## Mean nearest-neighbour distance, maximum atomic spin moment and work function computed for a set of films with (110) faces

We calculated mean nearest-neighbour distance, maximum atomic spin moment and work function for 13 films with (110) faces. All values come from LDA calculations carried out in VASP.

```json
[
  {"crystal": "CeTe(110)", "crystal structure": "CsCl type", "film": "5.3 Å", "mean nearest-neighbour distance (Å)": 3.2027, "max. spin moment of an atom (μB)": 1.211, "work function (eV)": 3.09},
  {"crystal": "CeBi2Te3(110)", "crystal structure": "–", "film": "8 Å, Bi at the surface", "mean nearest-neighbour distance (Å)": 3.1913, "max. spin moment of an atom (μB)": 0.520, "work function (eV)": 4.42},
  {"crystal": "CeY2Te3(110)", "crystal structure": "–", "film": "8 Å, Y at the surface", "mean nearest-neighbour distance (Å)": 3.1747, "max. spin moment of an atom (μB)": 0.773, "work function (eV)": 3.34},
  {"crystal": "TmZn(110)", "crystal structure": "CsCl type", "film": "4.9 Å", "mean nearest-neighbour distance (Å)": 2.8569, "max. spin moment of an atom (μB)": 1.159, "work function (eV)": 3.38},
  {"crystal": "Fe2Hg3Pd5(110)", "crystal structure": "–", "film": "11 Å, Fe at the surface", "mean nearest-neighbour distance (Å)": 2.6601, "max. spin moment of an atom (μB)": 3.164, "work function (eV)": 4.88},
  {"crystal": "MnRh(110)", "crystal structure": "CsCl type", "film": "8.4 Å", "mean nearest-neighbour distance (Å)": 2.4954, "max. spin moment of an atom (μB)": 3.460, "work function (eV)": 5.03},
  {"crystal": "FeNi2Pt(110)", "crystal structure": "Pmmm", "film": "8.3 Å", "mean nearest-neighbour distance (Å)": 2.4489, "max. spin moment of an atom (μB)": 2.817, "work function (eV)": 5.54},
  {"crystal": "MnAl2Ni(110)", "crystal structure": "P4/mmm", "film": "3.9 Å", "mean nearest-neighbour distance (Å)": 2.4248, "max. spin moment of an atom (μB)": 2.170, "work function (eV)": 4.71},
  {"crystal": "CoCuAg(110)", "crystal structure": "I4mm", "film": "7.4 Å", "mean nearest-neighbour distance (Å)": 2.4087, "max. spin moment of an atom (μB)": 1.678, "work function (eV)": 4.86},
  {"crystal": "FeCoRuSi(110)", "crystal structure": "F-43m", "film": "8.0 Å", "mean nearest-neighbour distance (Å)": 2.3907, "max. spin moment of an atom (μB)": 2.736, "work function (eV)": 5.11},
  {"crystal": "Fe2Co3Pt(110)", "crystal structure": "–", "film": "12 Å, Pt at the surface", "mean nearest-neighbour distance (Å)": 2.3650, "max. spin moment of an atom (μB)": 2.597, "work function (eV)": 5.77},
  {"crystal": "FeCo(110)", "crystal structure": "–", "film": "12 Å, Fe at the surface", "mean nearest-neighbour distance (Å)": 2.3621, "max. spin moment of an atom (μB)": 2.695, "work function (eV)": 5.23},
  {"crystal": "Fe3NiB2(110)", "crystal structure": "Fmm2", "film": "5.3 Å", "mean nearest-neighbour distance (Å)": 2.0215, "max. spin moment of an atom (μB)": 2.332, "work function (eV)": 4.92}
]
```

Crystals with a larger work function tend to have a larger maximum atomic spin moment as well, though not in every case. A departure from this pattern is seen for Fe2Co3Pt(110) and Fe2Hg3Pd5(110). Their work functions are 5.77 eV and 4.88 eV, so Fe2Co3Pt(110) has the larger work function, but the maximum atomic spin moments are 2.597 μB and 3.164 μB, so the maximum atomic spin moment of Fe2Co3Pt(110) is smaller. Here, too, the tendency does not hold. For CeBi2Te3(110), the work function is larger than for CeTe(110) (4.42 eV and 3.09 eV), whereas the maximum atomic spin moment is smaller (0.520 μB and 1.211 μB). Averaged over the 3 crystals that contain tellurium, the maximum atomic spin moment is 0.835 μB, while the remaining crystals average 2.481 μB.